## Calculated lattice parameter a, band gap and density of crystals of space group I-42d

For this part of the work we calculated the lattice parameter a, band gap and density of 7 crystals of space group I-42d, using RPBE as implemented in SIESTA, and the results are collected in the table below. The mean atomic mass depends only on the formula, so it is not an outcome of the calculations.

```
crystal  mean atomic mass (u)  a (Å)  band gap (eV)  density (g/cm³)
SnO2                     50.2   5.78           2.23            3.638
AgBS2                    45.7   5.60           2.27            4.480
AuBS2                    68.0   5.48           1.56            6.710
LiBS2                    20.5   5.44           2.73            2.200
GeO2                     34.9   5.14           3.42            3.419
SiO2                     20.0   4.89           6.24            2.260
CO2                      14.7   4.00           7.59            3.036
```

- Among these crystals, AuBS2 has the highest density, at 6.710 g/cm³, while LiBS2 has the lowest, at 2.200 g/cm³.
- The table suggests that a higher density goes, more often than not, with a higher mean atomic mass.
- This tendency does not hold everywhere. CO2 has a higher density than LiBS2 (3.036 g/cm³ against 2.200 g/cm³), yet its mean atomic mass of 14.7 u is lower than the 20.5 u of LiBS2.
- Density is the mean atomic mass divided by the volume per atom, so LiBS2 can have heavier atoms than CO2 and still be less dense if they occupy enough space. This is the case here, with a volume per atom of 15.4 Å³ for LiBS2 compared with 8.0 Å³ for CO2.
- The mean density of the 3 crystals that contain sulfur is 4.463 g/cm³. The crystals that remain have a mean density of 3.088 g/cm³.